None of the values below were measured. The volume per atom and density of these 16 crystals of space group I-4m2 were calculated with PBE in the unnamed plane-wave code. Of all the numbers in the table, only the mean atomic mass is fixed by the formula instead of calculated.

| crystal | volume per atom (Å³) | density (g/cm³) | mean atomic mass (u) |
|---|---|---|---|
| Zn2Cd3S5 | 23.5 | 4.4 | 62.8 |
| Cd2Hg3Se5 | 30.3 | 6.7 | 122.1 |
| InP | 26.5 | 4.6 | 72.9 |
| Be3Se2S | 16.4 | 3.7 | 36.2 |
| MgZn2TeSe2 | 26.6 | 4.6 | 73.4 |
| Zn3Se2S | 22.4 | 4.8 | 64.4 |
| InSb | 28.3 | 6.9 | 118.3 |
| GaP | 20.9 | 4.0 | 50.3 |
| ScAs2 | 24.9 | 4.3 | 64.9 |
| Al3B2P5 | 17.0 | 2.5 | 25.7 |
| Zn5Se3S2 | 22.1 | 4.7 | 62.8 |
| InAs | 29.6 | 5.3 | 94.9 |
| TaH | 10.4 | 14.6 | 91.0 |
| Cd3Se2S | 28.4 | 5.1 | 87.9 |
| BN | 6.0 | 3.5 | 12.4 |
| SnCl | 28.0 | 4.6 | 77.1 |

Where the mean atomic mass is higher, the density is mostly higher too. Not every pair fits. With a mean atomic mass of 73.4 u, MgZn2TeSe2 is ahead of Zn3Se2S at 64.4 u, but its density of 4.6 g/cm³ is lower than the 4.8 g/cm³ of Zn3Se2S. The explanation is space. Each atom of MgZn2TeSe2 occupies 26.6 Å³, compared with 22.4 Å³ in Zn3Se2S, and that more than offsets the greater mass of its atoms. Likewise, the mean atomic mass of ScAs2 is higher than that of Zn5Se3S2, 64.9 u compared with 62.8 u, and still its density is lower: 4.3 g/cm³ for ScAs2, 4.7 g/cm³ for Zn5Se3S2. Roomier packing explains it. In ScAs2 the volume per atom is 24.9 Å³, while in Zn5Se3S2 it is 22.1 Å³, so ScAs2 ends up less dense despite its heavier atoms. Looking at density alone, TaH leads with 14.6 g/cm³, and Al3B2P5 trails with 2.5 g/cm³.